Calculated effective electron mass, ionisation energy and mean nearest-neighbour distance across sheets that contain tellurium

For 8 sheets that contain tellurium, the table reports effective electron mass, ionisation energy and mean nearest-neighbour distance. All entries come from rev-vdW-DF2 calculations run in Quantum ESPRESSO.

```
crystal,form,electron mass (mₑ),ionisation energy (eV),mean nearest-neighbour distance (Å)
HgPbTe2,single layer,0.058,5.4,2.9130
Bi3SbTe6,single layer,0.093,5.4,3.0728
GeBi2Te4,single layer,0.102,5.4,3.0376
Sb2Te2Se,2 layers,0.103,5.0,2.9752
Pb2TeSe,single layer,0.151,4.6,2.9536
InSiTe3,single layer,0.337,5.4,2.5907
WTe2,3 layers,0.449,4.9,2.7359
WMoTe4,single layer,0.459,5.0,2.7373
```

Among all entries, WMoTe4 shows the largest effective electron mass (0.459 mₑ) and HgPbTe2 the smallest (0.058 mₑ). As a rule, though not always, the entries with a larger mean nearest-neighbour distance show a smaller effective electron mass. For GeBi2Te4 (mean nearest-neighbour distance 3.0376 Å, effective electron mass 0.102 mₑ) and HgPbTe2 (mean nearest-neighbour distance 2.9130 Å, effective electron mass 0.058 mₑ), the tendency fails: the larger mean nearest-neighbour distance belongs to GeBi2Te4, yet its effective electron mass is larger.